This table contains 11 films with (110) faces. Their surface energy, work function and density of states near the Fermi level were not taken from experiment but calculated with r2SCAN in VASP.

| crystal | crystal structure | film | surface energy (J/m²) | work function (eV) | DOS within 0.2 eV of the Fermi level (states/eV per atom) |
|---|---|---|---|---|---|
| TiTaRu2(110) | P4/mmm | 8.7 Å | 2.4 | 4.607 | 0.61 |
| LaPt2Si2(110) | P4/nmm | 6.4 Å | 1.3 | 3.897 | 0.58 |
| TiNbGe4(110) | F222 | 4.3 Å | 1.1 | 4.447 | 0.37 |
| SrHf5(110) | P2/m | 8.3 Å | 1.2 | 2.988 | 1.24 |
| ThSi2(110) | I4_1/amd | 5.8 Å | 1.0 | 3.657 | 0.54 |
| TaNb2CN2(110) | I4mm | 8.8 Å | 1.3 | 3.250 | 0.38 |
| NbW4(110) | I4/mmm | 4.5 Å | 3.2 | 4.567 | 1.06 |
| NbRh(110) | P4/mmm | 6.0 Å | 2.6 | 4.447 | 1.00 |
| InAs(110) | rock salt | 12.0 Å | 0.6 | 4.804 | 0.46 |
| Zr3Si(110) | P4_2/n | 7.7 Å | 1.8 | 3.379 | 0.92 |
| NbAlCo2(110) | P4/mmm | 7.8 Å | 2.6 | 4.466 | 1.05 |

No clear relation between the work function and the surface energy is seen in this table. The work function ranges from 2.988 eV for SrHf5(110) to 4.804 eV for InAs(110).